Listed here are change in volume per atom and maximum atomic spin moment for 13 point defects in crystals that contain tin. The values were obtained from calculations with r2SCAN+rVV10 in the unnamed code.

| crystal | crystal structure | defect | change in volume (%) | max. spin moment of an atom (μB) |
|---|---|---|---|---|
| SnS2 | CdI2 type | Ru-doped, cell of 27 atoms | -2.2 | 1.201 |
| Sn | diamond | Mo-doped, cell of 32 atoms | -0.9 | 1.899 |
| SiSn6O8 | F-43m | Fe-doped, cell of 60 atoms | 0.0 | 3.801 |
| SnS | Pnma | Re-doped, cell of 32 atoms | -2.2 | 0.706 |
| SnO | P4/nmm | Co-doped, cell of 32 atoms | -1.0 | 2.529 |
| MnSnO3 | R-3 | Nb-doped, cell of 40 atoms | -0.1 | 4.155 |
| Cs2SnCl6 | Fm-3m | Cr-doped, cell of 36 atoms | -1.5 | 2.094 |
| ZnSnP2 | I-42d | Mo-doped, cell of 40 atoms | -0.9 | 1.247 |
| Cu2ZnSnSe4 | I-42m | Nb-doped, cell of 40 atoms | -0.6 | 0.725 |
| Cd2SnO4 | Pbam | Al-doped, cell of 28 atoms | -2.8 | 0.183 |
| FeCu2SnS4 | Fmm2 | Ag-doped, cell of 32 atoms | 1.8 | 3.202 |
| AuSn | NiAs type | Fe-doped, cell of 32 atoms | -1.3 | 2.793 |
| Cu2ZnSnS4 | I-4 | Ni-doped, cell of 40 atoms | -2.2 | 1.283 |

Where the change in volume per atom is larger, the maximum atomic spin moment is usually larger too. Not all crystals follow this pattern. For Nb-doped Cu2ZnSnSe4, the change in volume per atom is -0.6 % and thus larger than the -1.5 % of Cr-doped Cs2SnCl6, while the maximum atomic spin moment of Nb-doped Cu2ZnSnSe4 (0.725 μB) is smaller than that of Cr-doped Cs2SnCl6 (2.094 μB). The change in volume per atom ranges from -2.8 % for Al-doped Cd2SnO4 to 1.8 % for Ag-doped FeCu2SnS4.